For 13 point defects in crystals that contain oxygen, the substitution energy, change in volume per atom and distance to the site's neighbours were calculated with MACE-MPA-0 using MACE 0.3.16, and the results are collected below.

```
crystal     crystal structure                                                                defect  substitution energy (eV)  change in volume (%)  mean distance to neighbours (Å)
IrRuO4                P-42_1m                                            Al-doped, cell of 24 atoms                     -4.06                 -1.70                             1.94
NaLiNb2O6                  R3                                            Ru-doped, cell of 40 atoms                      6.67                 -1.12                             1.91
TiSi2O6                    C2                                            Ag-doped, cell of 36 atoms                     11.88                 -0.89                             1.99
Mg3ZnO4                 Pm-3m                                            Cu-doped, cell of 32 atoms                      1.87                 -0.38                             2.14
TiZn2O4                P4_122                                            Ga-doped, cell of 28 atoms                     -0.29                 -0.21                             1.91
Ir3RuO8                  Cmmm                                            Sb-doped, cell of 24 atoms                     -1.36                  1.47                             2.04
Ta2O5                    Cmmm                                            Zr-doped, cell of 28 atoms                      0.26                  1.91                             2.11
La2CuO4                I4/mmm                                            Cl-doped, cell of 35 atoms                      1.84                  2.74                             2.71
HfO2                 P4_2/nmc                                            Ce-doped, cell of 24 atoms                      0.54                  2.83                             2.26
NaScO2                   R-3m  Pb-doped, +4.5% biaxial strain in the (0001) plane, cell of 28 atoms                      2.85                  2.83                             2.60
AlGaO3                    R3c                                            Hg-doped, cell of 40 atoms                      5.80                  2.91                             2.28
TiSiGeSnO8               Imm2                                             P-doped, cell of 36 atoms                      6.89                  5.07                             2.27
ZrHfSi2O8                 I-4                                            In-doped, cell of 24 atoms                      5.73                  6.71                             2.05
```

Crystals with a larger change in volume per atom mostly have a larger distance to the site's neighbours as well. In-doped ZrHfSi2O8 and Cl-doped La2CuO4 go against this: In-doped ZrHfSi2O8 has a change in volume per atom of 6.71 % and Cl-doped La2CuO4 one of 2.74 %, but the distance to the site's neighbours is 2.05 Å for In-doped ZrHfSi2O8 and 2.71 Å for Cl-doped La2CuO4, so that of In-doped ZrHfSi2O8 is smaller. The defect energies are for neutral defects and for atoms exchanged with the pure elements.